**Lattice parameter c, mean nearest-neighbour distance, density of states near the Fermi level and lattice parameter b: values for crystals of space group Pmmm**

The table below gives the lattice parameter c, mean nearest-neighbour distance, density of states near the Fermi level and lattice parameter b of 9 crystals of space group Pmmm, all calculated with MS2 in VASP.

| crystal | c (Å) | mean nearest-neighbour distance (Å) | DOS within 0.2 eV of the Fermi level (states/eV per atom) | b (Å) |
|---|---|---|---|---|
| Ti2TaPtSi4 | 7.0680 | 2.533 | 0.73 | 4.49 |
| Mg3SnTe2Se2 | 8.2122 | 2.861 | 0.06 | 5.92 |
| Ti2TaPdSi4 | 7.2349 | 2.554 | 0.69 | 4.41 |
| Ta3Nb5 | 9.3400 | 2.844 | 1.44 | 4.64 |
| Ti2TaRuSi4 | 7.0280 | 2.511 | 0.54 | 4.46 |
| Ti2TaCoSi4 | 7.0685 | 2.470 | 0.76 | 4.40 |
| Mg3PtTe2Se2 | 7.9844 | 2.738 | 0.31 | 5.59 |
| Ta3Mo5 | 9.0741 | 2.741 | 0.54 | 4.48 |
| Ta3W5 | 9.0295 | 2.743 | 0.49 | 4.50 |

On the whole, the mean nearest-neighbour distance is larger where the lattice parameter c is larger. The tendency does not hold for Ta3Mo5 and Mg3SnTe2Se2. With a lattice parameter c of 9.0741 Å, Ta3Mo5 exceeds Mg3SnTe2Se2 (8.2122 Å), while its mean nearest-neighbour distance of 2.741 Å is smaller than the 2.861 Å of Mg3SnTe2Se2. Of the crystals listed, Mg3SnTe2Se2 has the largest mean nearest-neighbour distance, at 2.861 Å, and Ti2TaCoSi4 the smallest, at 2.470 Å.